The lattice parameter c, volume per atom and density of crystals of space group P4_2/mnm that contain oxygen

The following data cover 8 crystals of space group P4_2/mnm that contain oxygen. Their lattice parameter c, volume per atom and density were calculated with r2SCAN+D3(BJ)-ATM, using the unnamed plane-wave code. The mean atomic mass requires no calculation, being determined by the formula.

| crystal | mean atomic mass (u) | c (Å) | volume per atom (Å³) | density (g/cm³) |
|---|---|---|---|---|
| O | 16.00 | 3.4636 | 18.046 | 1.5 |
| MgO | 20.15 | 3.2628 | 12.231 | 2.7 |
| SiO2 | 20.03 | 2.6655 | 7.748 | 4.3 |
| VO2 | 27.65 | 2.8258 | 9.672 | 4.7 |
| ZnO | 40.69 | 3.2475 | 12.257 | 5.5 |
| CuO | 39.77 | 2.9915 | 11.623 | 5.7 |
| CdO | 64.20 | 3.6796 | 16.806 | 6.3 |
| SnO2 | 50.24 | 3.1974 | 12.025 | 6.9 |

Crystals with a larger lattice parameter c tend to have a larger volume per atom as well. One departure from the tendency involves MgO and ZnO. Although MgO has the larger lattice parameter c of the two, at 3.2628 Å against 3.2475 Å, its volume per atom of 12.231 Å³ is smaller than the 12.257 Å³ of ZnO.